**A table of outward shift of the neighbours and maximum shift of a host atom for point defects in crystals that contain cadmium**

The table lists the outward shift of the neighbours and maximum shift of a host atom of 9 point defects in crystals that contain cadmium. All values were calculated with PET-OMAD-S+D3(BJ) in UPET 0.3.1.

| crystal | crystal structure | defect | mean outward shift of neighbours (Å) | max. shift of a host atom (Å) |
|---|---|---|---|---|
| CdSe | zinc blende | Se vacancy, cell of 31 atoms | −0.526 | 0.526 |
| CdTe | wurtzite | Te vacancy, cell of 35 atoms | −0.474 | 0.917 |
| MgCd3Te2Se2 | Pm | Mg vacancy, cell of 31 atoms | −0.416 | 0.514 |
| ZnCd3HgSe5 | Cm | Cd vacancy (site 2 of 4), cell of 39 atoms | −0.402 | 0.503 |
| MgCdHgS3 | P3m1 | S vacancy (next to 1 Cd and 3 Mg), cell of 23 atoms | −0.257 | 0.824 |
| Zn3CdSe2S2 | Cm | S vacancy (next to 3 Cd and 1 Zn), +2.4% biaxial strain in the (11-20) plane, cell of 31 atoms | −0.243 | 0.521 |
| Cd2TeS | P-4m2 | S-on-Te antisite, cell of 32 atoms | −0.223 | 0.224 |
| Zn2CdSe3 | P6_3mc | Zn vacancy (site 2 of 2), cell of 47 atoms | −0.160 | 0.226 |
| ZnCdSeS | P3m1 | S-on-Se antisite, +1% biaxial strain in the (0001) plane, cell of 36 atoms | −0.089 | 0.092 |

On the whole, the maximum shift of a host atom drops as the outward shift of the neighbours rises, though not in every case. The tendency does not hold for the S vacancy in MgCdHgS3 and the Mg vacancy in MgCd3Te2Se2. With −0.257 Å, the S vacancy in MgCdHgS3 has a larger outward shift of the neighbours than the Mg vacancy in MgCd3Te2Se2 (−0.416 Å), while its maximum shift of a host atom, 0.824 Å, is larger than that of the Mg vacancy in MgCd3Te2Se2 (0.514 Å).

Of all entries, the Te vacancy in CdTe has the largest maximum shift of a host atom (0.917 Å) and the S-on-Se antisite in ZnCdSeS the smallest maximum shift of a host atom (0.092 Å). The mean maximum shift of a host atom is 0.336 Å among the 4 crystals that contain zinc and 0.601 Å among the others.